### Calculated formation energy and effective electron mass of crystals of three elements

Listed below are 11 crystals of three elements together with their formation energy and effective electron mass, as calculated in VASP 6.6.1 at the PBEsol level. We include the mean atomic mass for comparison, but it is derived from the formula rather than from the calculations.

\begin{tabular}{lrrrr}
\hline
crystal & structure & formation energy (eV/atom) & electron mass (mₑ) & mean atomic mass (u) \\
\hline
B3Sb2As & I-4m2 & 0.29 & 0.3 & 58.48 \\
Ga4InN5 & Immm & -0.08 & 0.3 & 46.37 \\
Zn3CdP8 & C222 & -0.15 & 0.3 & 46.36 \\
MgSiP2 & I-42d & -0.42 & 0.3 & 28.58 \\
CsRb7O4 & R3m & -0.99 & 0.3 & 66.27 \\
KGaO2 & R-3m & -1.79 & 0.3 & 35.20 \\
SiGeO4 & P2\_12\_12 & -2.24 & 0.3 & 27.45 \\
AlInO3 & R3 & -2.28 & 0.3 & 37.96 \\
ScInO3 & R3c & -2.62 & 0.4 & 41.55 \\
Hf3SnO8 & C222 & -3.15 & 0.7 & 65.18 \\
ZrHfO4 & Pban & -3.59 & 0.8 & 55.62 \\
\hline
\end{tabular}

The highest formation energy in the table belongs to B3Sb2As, at 0.29 eV/atom, and the lowest to ZrHfO4, at -3.59 eV/atom. As a general trend, a crystal with a larger effective electron mass tends to have a lower formation energy. Averaged over the 7 crystals that contain oxygen, the formation energy is -2.38 eV/atom. For the remaining crystals it is -0.09 eV/atom.